### Crystals of space group P1 that contain carbon and their lattice parameter b, density and volume per atom

For 12 crystals of space group P1 that contain carbon, we calculated the lattice parameter b, density and volume per atom with PET-OMat-S, running UPET. Here is what came out.

| crystal | b (Å) | density (g/cm³) | volume per atom (Å³) |
|---|---|---|---|
| SiSnC8 | 5.6125 | 4.85 | 8.3 |
| Si10GeSnC8 | 5.7376 | 3.67 | 12.9 |
| Si2GeC | 6.0863 | 3.84 | 15.2 |
| Si3Ge2SnPb2C4 | 6.1269 | 6.33 | 17.7 |
| Si3Ge2Sn2PbC4 | 6.1700 | 5.80 | 17.2 |
| Si6GeSn2C3 | 6.2973 | 4.02 | 17.7 |
| Si6PbC | 6.4879 | 4.21 | 19.1 |
| SiP2C | 6.4915 | 2.65 | 16.0 |
| Si3GeSnC | 6.5497 | 4.17 | 19.1 |
| Si6Ge5C | 6.5777 | 3.86 | 19.5 |
| Si6Ge3Sn2C | 6.7592 | 4.17 | 21.1 |
| Si10GeSn8C | 7.1157 | 4.43 | 24.6 |

As a rough rule here, the larger the volume per atom, the larger the lattice parameter b. Si3Ge2SnPb2C4 and SiP2C go against this. The volume per atom of Si3Ge2SnPb2C4 is larger (17.7 Å³ versus 16.0 Å³), but its lattice parameter b, 6.1269 Å, is smaller than the 6.4915 Å of SiP2C. The lattice parameter b ranges from 5.6125 Å for SiSnC8 up to 7.1157 Å for Si10GeSn8C.

Whether all of these crystals can be made is not something these calculations tell us, and some are known only on paper.